## Selected point defects in crystals that contain silicon and their calculated maximum atomic spin moment, gap between filled and empty levels and defect formation energy

The table below lists the maximum atomic spin moment, gap between filled and empty levels and defect formation energy of 10 point defects in crystals that contain silicon. All values were calculated with PBE in Quantum ESPRESSO.

```
crystal    crystal structure                                                               defect  max. spin moment of an atom (μB)  gap between filled and empty levels (eV)  defect formation energy (eV)
Si2CN4                  Aea2                            N vacancy (3-fold site), cell of 27 atoms                             0.069                                       0.6                           5.0
MgSiN2                Pna2_1                            N vacancy (site 1 of 2), cell of 31 atoms                             0.064                                       0.5                           5.2
MgZnSi2N4                 Pc                            N vacancy (site 4 of 4), cell of 31 atoms                             0.075                                       0.4                           5.0
Si3GeO8                   C2                                    Li interstitial, cell of 25 atoms                             0.151                                       0.3                          -0.2
SiGeO4                C222_1                                     F interstitial, cell of 25 atoms                             0.190                                       0.3                           0.5
TiSiN2O                   Cc                                    Li interstitial, cell of 31 atoms                             0.211                                       0.1                          -0.7
Si3Ge3N8                  C2                            N vacancy (site 2 of 4), cell of 27 atoms                             0.093                                       0.0                           3.0
ZrHfSi2O8              I-4m2                           Si vacancy (site 2 of 2), cell of 35 atoms                             0.775                                       0.0                          14.8
TiSiO4                  Cmmm  Si vacancy, −2% biaxial strain in the (001) plane, cell of 23 atoms                             0.782                                       0.0                          12.3
Hf2SiGeO8                I-4                           Hf vacancy (site 1 of 2), cell of 23 atoms                             0.573                                       0.0                          16.4
```

As a rule, though with some deviations, the crystals whose gap between filled and empty levels is larger are those whose maximum atomic spin moment is smaller. One deviation concerns the Li interstitial in TiSiN2O and the N vacancy in Si3Ge3N8. The gap between filled and empty levels is larger for the Li interstitial in TiSiN2O, at 0.1 eV against 0.0 eV, but the maximum atomic spin moment of the Li interstitial in TiSiN2O, 0.211 μB, is larger than that of the N vacancy in Si3Ge3N8, 0.093 μB. The 5 crystals that contain nitrogen have a mean maximum atomic spin moment of 0.102 μB, while the remaining crystals have a mean of 0.494 μB. The maximum atomic spin moment ranges from 0.064 μB for the N vacancy in MgSiN2 to 0.782 μB for the Si vacancy in TiSiO4.

The defects are treated as neutral, and their energies refer to the exchange of atoms with the pure elements.